**Films with (001) faces: work function, mean nearest-neighbour distance and surface energy**

The table lists the work function, mean nearest-neighbour distance and surface energy of 14 films with (001) faces. All values were calculated with PBEsol in VASP.

| crystal | crystal structure | film | work function (eV) | mean nearest-neighbour distance (Å) | surface energy (J/m²) |
|---|---|---|---|---|---|
| TiTa2N3(001) | I4/mmm | 19.5 Å | 3.0 | 2.1134 | 1.24 |
| LaSb(001) | rock salt | 9.7 Å | 3.7 | 3.1826 | 0.58 |
| W2C(001) | Pbcn | 10.4 Å | 4.0 | 2.0798 | 3.77 |
| Ti(001) | fcc | 10.1 Å | 4.1 | 2.7673 | 1.77 |
| Mo(001) | bcc | 4.7 Å | 4.1 | 2.6447 | 3.79 |
| TaSi2(001) | I4/mmm | 16.3 Å | 4.2 | 2.5964 | 2.13 |
| NiRuSi2(001) | P2_1 | 4.6 Å | 4.5 | 2.3523 | 2.09 |
| Co(001) | fcc | 15.6 Å | 4.8 | 2.4251 | 2.92 |
| CoIrSi2(001) | P2_1 | 4.6 Å | 4.8 | 2.3136 | 1.79 |
| GaAlP2(001) | Pmmn | 21.6 Å | 5.0 | 2.4911 | 0.68 |
| IrSi(001) | Pnma | 6.3 Å | 5.0 | 2.3709 | 2.41 |
| NiS(001) | rock salt | 4.7 Å | 5.1 | 2.1629 | 0.39 |
| Pd(001) | fcc | 5.9 Å | 5.2 | 2.7148 | 1.93 |
| Pt(001) | fcc | 17.6 Å | 5.8 | 2.7500 | 2.27 |

The mean nearest-neighbour distance ranges from 2.0798 Å for W2C(001) to 3.1826 Å for LaSb(001). No clear tendency connects the mean nearest-neighbour distance with the work function in these crystals. For Ti(001), the mean nearest-neighbour distance is 2.7673 Å and the work function is 4.1 eV. For Pt(001), they are 2.7500 Å and 5.8 eV. So the mean nearest-neighbour distance matches closely, but the work function clearly differs.